### Outward shift of the neighbours, defect formation energy, maximum atomic spin moment and density of states near the Fermi level of point defects in crystals that contain cobalt

Shown below are 8 point defects in crystals that contain cobalt with their outward shift of the neighbours, defect formation energy, maximum atomic spin moment and density of states near the Fermi level. All values were calculated with PBEsol using VASP.

```
crystal     crystal structure                                              defect  mean outward shift of neighbours (Å)  defect formation energy (eV)  max. spin moment of an atom (μB)  DOS within 0.4 eV of the Fermi level (states/eV per atom)
CoNi                   P4/mmm                        Co vacancy, cell of 31 atoms                                 -0.02                           1.7                              1.73                                                       1.17
CoNi3                  I4/mmm                 Ni-on-Co antisite, cell of 32 atoms                                  0.01                          -0.1                              1.73                                                       1.34
Fe6CoPt                P4/mmm                        Pt vacancy, cell of 31 atoms                                 -0.15                           2.3                              2.74                                                       0.77
Co                        fcc                        Co vacancy, cell of 26 atoms                                 -0.01                           2.0                              1.69                                                       1.15
NbCo4W                  F-43m                  W-on-Nb antisite, cell of 24 atoms                                 -0.03                           0.4                              0.20                                                       1.56
Al4CoNiRu2               R-3m  Co-on-Al antisite (14-fold site), cell of 32 atoms                                 -0.01                           2.3                              1.77                                                       0.42
FeCo                CsCl type                        Fe vacancy, cell of 31 atoms                                 -0.02                           1.7                              2.72                                                       0.65
CoNiCu4                  R-3m                 Ni-on-Co antisite, cell of 24 atoms                                  0.00                          -0.8                              1.41                                                       0.96
```

As a rule, a higher density of states near the Fermi level goes with a smaller maximum atomic spin moment, though the pattern is not strict. The Ni-on-Co antisite in CoNi3 and the Ni-on-Co antisite in CoNiCu4 go against this tendency. The density of states near the Fermi level of the Ni-on-Co antisite in CoNi3 is higher (1.34 states/eV per atom against 0.96 states/eV per atom), while its maximum atomic spin moment is larger: 1.73 μB against 1.41 μB. Among these crystals, the density of states near the Fermi level is highest for the W-on-Nb antisite in NbCo4W and lowest for the Co-on-Al antisite in Al4CoNiRu2, at 1.56 states/eV per atom and 0.42 states/eV per atom respectively. The energies assume neutral defects and take the pure elements as the source and sink of the exchanged atoms.